## Computed net spin moment per atom and volume per atom of crystals that contain manganese

The table below holds calculated values of net spin moment per atom and volume per atom for 14 crystals that contain manganese. All of them come from PBE runs in VASP.

| crystal | structure | net moment per atom (μB) | volume per atom (Å³) |
|---|---|---|---|
| Mn5PbTe5Se | P3m1 | 2.06 | 33.12 |
| Mn3CoTe4 | P-3m1 | 1.66 | 21.47 |
| Mn5Ga3B | P6_3/mcm | 1.30 | 12.42 |
| MnCoNi3Pt3 | Pmm2 | 1.10 | 13.20 |
| CaMnSO | Pmmm | 0.97 | 17.56 |
| Sr3Mn8B6 | Fmmm | 0.96 | 13.21 |
| SrMnFeBiO6 | R3 | 0.80 | 11.98 |
| Cs6MnSb3 | P2_1/m | 0.40 | 46.75 |
| K7MnAs4 | Pmn2_1 | 0.17 | 33.12 |
| Mn11W6C5 | C2/m | 0.09 | 10.85 |
| Mn2TlSb2 | Iba2 | 0.00 | 25.01 |
| Mn5CoRh6C3 | Pmma | 0.00 | 12.28 |
| Rb2MnInP2 | Cmce | 0.00 | 34.56 |
| Mn12Re12WMo4 | I-43m | 0.00 | 13.39 |

Sorting by the volume per atom leaves the net spin moment per atom without any clear pattern. Sr3Mn8B6 and Mn12Re12WMo4 match closely in volume per atom, 13.21 Å³ against 13.39 Å³, but not in net spin moment per atom, 0.96 μB against 0.00 μB.